**Computed densities of states near the Fermi level for a set of crystals of space group Cm**

Listed below are 14 crystals of space group Cm together with their densities of states near the Fermi level, as calculated with PBEsol in GPAW. The mean atomic mass is not a result of the calculations. It follows directly from the chemical formula.

\begin{tabular}{lrr}
\hline
crystal & mean atomic mass (u) & DOS within 0.2 eV of the Fermi level (states/eV per atom) \\
\hline
Ge7Sn & 78.4 & 0.03 \\
HfW2MoSi5 & 86.9 & 0.08 \\
SiSnPb & 118.0 & 0.12 \\
BiSbTe2S & 123.6 & 0.12 \\
AlIn2Sb2N & 85.7 & 0.13 \\
Si3Ge2PbC2 & 57.6 & 0.24 \\
Pt2TeSe2S & 118.0 & 0.27 \\
AuHgPbAs2 & 150.9 & 0.33 \\
GePb4C & 152.2 & 0.35 \\
ZrHf2TiN4 & 69.0 & 0.36 \\
NbWAsP3 & 74.1 & 0.40 \\
ZrPt2GeN4 & 76.3 & 0.48 \\
RuTeS & 86.9 & 0.59 \\
Co3SiSn3 & 80.1 & 0.61 \\
\hline
\end{tabular}

The density of states near the Fermi level spans a range from 0.03 states/eV per atom for Ge7Sn to 0.61 states/eV per atom for Co3SiSn3. No clear connection between the mean atomic mass and the density of states near the Fermi level emerges from these data. With a mean atomic mass of 85.7 u for AlIn2Sb2N and 86.9 u for RuTeS, the two crystals are close in this respect, but their density of states near the Fermi level values of 0.13 states/eV per atom and 0.59 states/eV per atom are clearly apart.